Electron affinity, ionisation energy and band gap of sheets that contain indium

For this table we took 6 sheets that contain indium and ran PBE+D3 calculations in GPAW to get their electron affinity, ionisation energy and band gap. The geometries came from an earlier relaxation with PBE+D3(BJ).

| crystal | form | electron affinity (eV) | ionisation energy (eV) | band gap (eV) |
|---|---|---|---|---|
| InSe | turned 180°, Se over a hollow | 4.595 | 5.60 | 1.006 |
| GaInS2 | 2 layers | 4.357 | 5.89 | 1.538 |
| In2Te5 | 2 layers | 4.059 | 4.95 | 0.886 |
| InTe | 2 layers | 3.778 | 4.75 | 0.975 |
| GaIn2Se3 | 2 layers | 4.219 | 5.36 | 1.137 |
| InCuP2Se6 | single layer | 4.388 | 4.99 | 0.606 |

As a tendency rather than a strict rule, the crystals with the larger band gaps also had the higher ionisation energies. Take InTe and InCuP2Se6. InTe had a larger band gap (0.975 eV vs. 0.606 eV) but a lower ionisation energy (4.75 eV vs. 4.99 eV), which went against the trend. Of all the crystals, GaInS2 had the highest ionisation energy, 5.89 eV, and InTe had the lowest ionisation energy, 4.75 eV.